# Calculated mean nearest-neighbour distance, maximum atomic spin moment and density of states near the Fermi level of sheets that contain sulfur

The table lists mean nearest-neighbour distance, maximum atomic spin moment and density of states near the Fermi level for 18 sheets that contain sulfur, calculated with PBE in VASP.

| crystal | mean nearest-neighbour distance (Å) | max. spin moment of an atom (μB) | DOS within 0.2 eV of the Fermi level (states/eV per atom) |
|---|---|---|---|
| VMo2S6 | 2.37 | 0.361 | 0.32 |
| ReW2SeS5 | 2.42 | 0.530 | 0.42 |
| TiNbS4 | 2.46 | 0.390 | 0.46 |
| VSn3S8 | 2.49 | 0.909 | 0.33 |
| Hf2VSe2S4 | 2.49 | 1.142 | 0.49 |
| VW2SeS5 | 2.40 | 0.427 | 0.36 |
| ZrTaMoS6 | 2.48 | 1.136 | 0.54 |
| CrSeS | 2.39 | 2.421 | 0.72 |
| Zr2VSe2S4 | 2.50 | 1.115 | 0.47 |
| Hf2VS6 | 2.46 | 1.031 | 0.49 |
| Ti2VSe2S4 | 2.42 | 1.012 | 0.49 |
| MnAlGaS4 | 2.32 | 3.970 | 0.25 |
| Mn2BiPS6 | 2.29 | 3.692 | 0.36 |
| Fe2SeS2 | 2.15 | 0.832 | 1.08 |
| VSn2S6 | 2.48 | 1.003 | 0.35 |
| MnSeS | 2.38 | 2.857 | 0.34 |
| CrMoGe2S6 | 2.32 | 2.892 | 0.37 |
| V2TeSeS2 | 2.44 | 0.826 | 0.43 |

Values of maximum atomic spin moment run from 0.361 μB (VMo2S6) up to 3.970 μB (MnAlGaS4). Across these crystals, the mean nearest-neighbour distance says little about the maximum atomic spin moment. Crystals that contain manganese (3 in all) average 3.506 μB in maximum atomic spin moment, against 1.068 μB for the remaining ones. The mean nearest-neighbour distance of VW2SeS5 (2.40 Å) is close to that of CrSeS (2.39 Å), while the maximum atomic spin moments differ clearly (0.427 μB and 2.421 μB).